### Band gap and effective hole mass of selected crystals that contain nitrogen

For 6 crystals that contain nitrogen I calculated band gap and effective hole mass with rSCAN. The runs were done in VASP, and the results are in the table. The input structures are PBEsol-relaxed. Note on the mass column: it is determined by the formula and involves no calculation.

```json
[
  {"crystal": "InBN2 (P3m1)", "mean atomic mass (u)": 38, "band gap (eV)": 1.1, "hole mass (mₑ)": 0.4},
  {"crystal": "AlGa2In3N6 (P31m)", "mean atomic mass (u)": 50, "band gap (eV)": 1.0, "hole mass (mₑ)": 0.4},
  {"crystal": "Sc8AlInN10 (P4/m)", "mean atomic mass (u)": 32, "band gap (eV)": 1.0, "hole mass (mₑ)": 0.4},
  {"crystal": "AlGa2P2N (Cm)", "mean atomic mass (u)": 40, "band gap (eV)": 0.7, "hole mass (mₑ)": 0.5},
  {"crystal": "Al3Ga4N7 (R3m)", "mean atomic mass (u)": 33, "band gap (eV)": 2.9, "hole mass (mₑ)": 0.7},
  {"crystal": "GaInN2 (P6_3mc)", "mean atomic mass (u)": 53, "band gap (eV)": 0.6, "hole mass (mₑ)": 0.7}
]
```

Of all entries, Al3Ga4N7 has the largest band gap, at 2.9 eV. GaInN2 has the smallest, at 0.6 eV. In most cases, the crystal with the larger band gap has the lower mean atomic mass. InBN2 goes against this: its band gap is larger than that of Sc8AlInN10 (1.1 eV against 1.0 eV), yet its mean atomic mass is higher (38 u against 32 u).